Calculated values of minimum direct gap and mean nearest-neighbour distance for 11 crystals that contain zinc follow. Method: r2SCAN. Program: the unnamed code. Mean atomic mass is derived from composition and is not a calculated result.

| crystal | minimum direct gap (eV) | mean atomic mass (u) | mean nearest-neighbour distance (Å) |
|---|---|---|---|
| ZnAlGaO4 (Imma) | 3.980 | 32.3 | 1.9323 |
| ZrZnN2 (P3m1) | 3.103 | 46.2 | 2.0354 |
| SrCaZn4P4 (C2/m) | 1.345 | 51.3 | 2.5399 |
| Zn3P2 (Ia-3) | 0.622 | 51.6 | 2.3571 |
| HfZnO3 (R-3) | 4.861 | 58.4 | 2.0322 |
| Zn3HgS4 (Pm) | 1.566 | 65.6 | 2.3560 |
| Mg2ZnCdSe4 (Pm) | 2.149 | 67.8 | 2.5254 |
| Zn3CdSe4 (P-4m2) | 1.538 | 78.1 | 2.4830 |
| ZnAl2Te4 (P-42m) | 2.009 | 90.0 | 2.6475 |
| Zn2AlAuTe4 (I-42m) | 1.239 | 108.1 | 2.6518 |
| ZnCd3Te4 (P3m1) | 1.178 | 114.1 | 2.7678 |

- The mean atomic mass mostly follows the mean nearest-neighbour distance, being higher in crystals whose mean nearest-neighbour distance is larger.
- The tendency fails for SrCaZn4P4 compared with Zn3HgS4: mean nearest-neighbour distance 2.5399 Å against 2.3560 Å, yet mean atomic mass 51.3 u against 65.6 u, so its mean atomic mass is lower despite its larger mean nearest-neighbour distance.
- The mean nearest-neighbour distance ranges from 1.9323 Å for ZnAlGaO4 to 2.7678 Å for ZnCd3Te4.